For 14 point defects in crystals that contain molybdenum, the substitution energy and maximum gap near the Fermi level were calculated with r2SCAN+D3(BJ) in VASP 6.6.1, and the results are collected in the following table.

\begin{tabular}{lrrrr}
\hline
crystal & crystal structure & defect & substitution energy (eV) & max. gap near the Fermi level (eV) \\
\hline
Mo2TeS3 & P3m1 & Nb-doped, cell of 24 atoms & -1.1 & 0.40 \\
WMoSeS3 & P3m1 & V-doped, cell of 24 atoms & -0.3 & 0.71 \\
MoS2 & R3m & V-doped, cell of 36 atoms & -0.1 & 0.81 \\
W3MoS8 & P-6m2 & V-doped, cell of 48 atoms & 0.0 & 0.78 \\
Mo2TeSe3 & P-6m2 & Br-doped, cell of 36 atoms & 0.2 & 0.57 \\
MoSeS & P-6m2 & Cl-doped, cell of 24 atoms & 0.6 & 0.75 \\
MoTe4Br & P-1 & Sb-doped, cell of 24 atoms & 0.9 & 0.75 \\
Mo2TeSeS2 & P3m1 & Bi-doped, cell of 24 atoms & 1.3 & 0.47 \\
W3MoTe2Se6 & Pmm2 & Sb-doped, cell of 24 atoms & 1.4 & 0.63 \\
MoSe2 & R3m & As-doped, cell of 36 atoms & 1.5 & 0.84 \\
WMoSe2S2 & P3m1 & As-doped, cell of 24 atoms & 1.5 & 0.81 \\
W2Mo2Se3S5 & P3m1 & Sb-doped, cell of 36 atoms & 2.9 & 0.32 \\
WMoSe4 & P-6m2 & Sb-doped, cell of 24 atoms & 4.6 & 0.92 \\
WMoS4 & P-6m2 & Sb-doped, cell of 24 atoms & 5.7 & 0.43 \\
\hline
\end{tabular}

For these crystals, knowledge of the maximum gap near the Fermi level gives no clear indication of the substitution energy. The largest maximum gap near the Fermi level in the table is found for Sb-doped WMoSe4 (0.92 eV), and the smallest maximum gap near the Fermi level for Sb-doped W2Mo2Se3S5 (0.32 eV). In each case the defect is neutral, and the energy is calculated for atoms exchanged with the pure elements.